Here we have calculated the formation energy, density and volume per atom for 9 crystals of three elements, using SevenNet-l3i5 as the method and SevenNet as the program, and collected the results in a table. The mean atomic mass in the table is not a result of the calculations. It follows directly from the chemical formula.

| crystal | formation energy (eV/atom) | mean atomic mass (u) | density (g/cm³) | volume per atom (Å³) |
|---|---|---|---|---|
| TaV2N3 (P-3m1) | -0.990 | 54 | 9.55 | 9.412 |
| NiPtSi2 (Pmc2_1) | -0.601 | 77 | 9.41 | 13.673 |
| SrAuSi3 (I4mm) | -0.359 | 74 | 6.21 | 19.713 |
| ZrHf3S8 (P-42m) | -1.331 | 74 | 5.87 | 20.811 |
| In4Sb3As (P-4m2) | -0.139 | 112 | 5.37 | 34.777 |
| In2AsP (P3m1) | -0.227 | 84 | 4.97 | 28.045 |
| BaFe2S3 (Cmcm) | -1.027 | 58 | 4.72 | 20.251 |
| Ba8S7O (P-3m1) | -2.053 | 84 | 4.36 | 31.845 |
| CaCuP (P6_3/mmc) | -0.876 | 45 | 4.01 | 18.590 |

As a rule of thumb for this table, a larger volume per atom mostly comes with a higher mean atomic mass, even if not every pair of crystals follows it. An exception can be found in BaFe2S3 and NiPtSi2. With 20.251 Å³, BaFe2S3 has a larger volume per atom than NiPtSi2 with 13.673 Å³, yet its mean atomic mass (58 u) is lower than the mean atomic mass of NiPtSi2 (77 u). If we sort the table by volume per atom, In4Sb3As comes out on top with 34.777 Å³, and TaV2N3 sits at the bottom with 9.412 Å³.